# Crystals of space group I4/mmm and their density and mean nearest-neighbour distance

For 11 crystals of space group I4/mmm, the table gives density and mean nearest-neighbour distance. The values come from rVV10 calculations run in Quantum ESPRESSO 7.5. The column of mean atomic mass is taken from the formulas alone.

| crystal | density (g/cm³) | mean nearest-neighbour distance (Å) | mean atomic mass (u) |
|---|---|---|---|
| Rb2CaH4 | 2.473 | 2.42 | 30.7 |
| Ca3H2I4 | 3.063 | 2.64 | 70.0 |
| CsO2 | 4.047 | 1.88 | 55.0 |
| CaPd2P2 | 6.014 | 2.51 | 63.0 |
| Ti2Cd | 6.212 | 2.84 | 69.4 |
| LaPd2P2 | 7.492 | 2.57 | 82.7 |
| ZnPb2F6 | 7.733 | 2.24 | 66.0 |
| PbSe | 7.840 | 3.11 | 143.1 |
| Hf3Te2 | 10.316 | 2.98 | 158.1 |
| CdHg2 | 11.096 | 3.19 | 171.2 |
| Hf2Cd | 11.750 | 3.08 | 156.5 |

The largest mean nearest-neighbour distance in the table belongs to CdHg2, at 3.19 Å, and the smallest to CsO2, at 1.88 Å. As a rule, the entries with a larger mean nearest-neighbour distance are also those with a higher mean atomic mass. Compare Ti2Cd with LaPd2P2. Ti2Cd has the larger mean nearest-neighbour distance, 2.84 Å against 2.57 Å, and still its mean atomic mass of 69.4 u is lower than the 82.7 u of LaPd2P2.